We calculated the formation energy and lattice parameter a of 8 crystals of space group I4mm that contain copper using AM05 as implemented in SIESTA 5.4.2, and the results are collected in the following table.

| crystal | formation energy (eV/atom) | a (Å) |
|---|---|---|
| NaLi2CuO2 | −1.34 | 3.67 |
| HfCuPbO4 | −1.85 | 3.74 |
| SrHfCuO4 | −2.44 | 3.77 |
| BaHfCuO4 | −2.36 | 3.79 |
| KLi2CuO2 | −1.30 | 3.88 |
| Li2TlCuO2 | −1.16 | 3.90 |
| RbLi2CuO2 | −1.25 | 4.03 |
| LaAl3Cu | −0.43 | 4.24 |

The formation energy ranges from −2.44 eV/atom for SrHfCuO4 to −0.43 eV/atom for LaAl3Cu. In general, a higher formation energy goes along with a larger lattice parameter a in this set. For NaLi2CuO2 and SrHfCuO4 the tendency does not hold. With −1.34 eV/atom, the formation energy of NaLi2CuO2 is higher than the −2.44 eV/atom of SrHfCuO4, yet its lattice parameter a, 3.67 Å, is smaller than 3.77 Å. Averaged over the 3 crystals that contain hafnium, the formation energy is −2.22 eV/atom, compared with −1.10 eV/atom for the others. In the series NaLi2CuO2 −1.34 eV/atom, KLi2CuO2 −1.30 eV/atom, RbLi2CuO2 −1.25 eV/atom, in which a single element is replaced by the next one down its group, the formation energy increases at each step.